**Density of states near the Fermi level and Fermi velocity of crystals that contain niobium**

The following table holds calculated values. It gives the density of states near the Fermi level and Fermi velocity for 15 crystals that contain niobium. The calculations used rSCAN in Quantum ESPRESSO 7.5. The structures used here were not relaxed with the same method. Their relaxation had been done with r2SCAN. Unlike the other columns, the mean atomic mass does not come from the calculations. It is read off the formula.

```
crystal,DOS within 0.2 eV of the Fermi level (states/eV per atom),mean Fermi velocity (×10⁵ m/s),mean atomic mass (u)
ZrNbCN (P4/mmm),0.361,7.9,52.5
TiNbCN (P4/mmm),0.367,7.5,41.7
NbWMo (P3m1),0.470,8.0,124.2
NbS (WC type),0.610,5.8,62.5
NbAg (CsCl type),0.736,3.5,100.4
HfNbCN (P4/mmm),0.344,8.2,74.4
NbAlNiRu (P4mm),0.823,3.4,69.9
TiNbN2 (Pmm2),0.592,2.9,42.2
NbAg (Pmma),0.606,5.0,100.4
NbS (rock salt),0.908,7.2,62.5
NbS (zinc blende),1.208,4.0,62.5
NbH (I4/mmm),0.418,5.6,47.0
NbS (I4_1md),0.545,4.7,62.5
NbPtIrW (Pmm2),0.662,4.6,166.0
NbMoN2 (P-3m1),0.394,6.1,54.2
```

NbS (zinc blende) has the highest density of states near the Fermi level in the table, at 1.208 states/eV per atom. HfNbCN has the lowest, at 0.344 states/eV per atom. The table shows a tendency. The density of states near the Fermi level mostly falls as the Fermi velocity grows. NbS (rock salt) and TiNbN2 form an exception. NbS (rock salt) has the higher Fermi velocity of the two, with 7.2 ×10⁵ m/s against 2.9 ×10⁵ m/s. Its density of states near the Fermi level, however, is higher, with 0.908 states/eV per atom against 0.592 states/eV per atom. NbS (WC type) and NbS (I4_1md) form another exception. NbS (WC type) has the higher Fermi velocity, at 5.8 ×10⁵ m/s against 4.7 ×10⁵ m/s. Yet its density of states near the Fermi level is higher, at 0.610 states/eV per atom against 0.545 states/eV per atom. Going down the group in TiNbCN 0.367 states/eV per atom, ZrNbCN 0.361 states/eV per atom, HfNbCN 0.344 states/eV per atom, the density of states near the Fermi level decreases step by step. The mean density of states near the Fermi level is 0.357 states/eV per atom for the 3 crystals that contain carbon. It is 0.664 states/eV per atom for all other crystals.

Whether each of these crystals can be made is not shown by these calculations. Some have so far existed only on paper.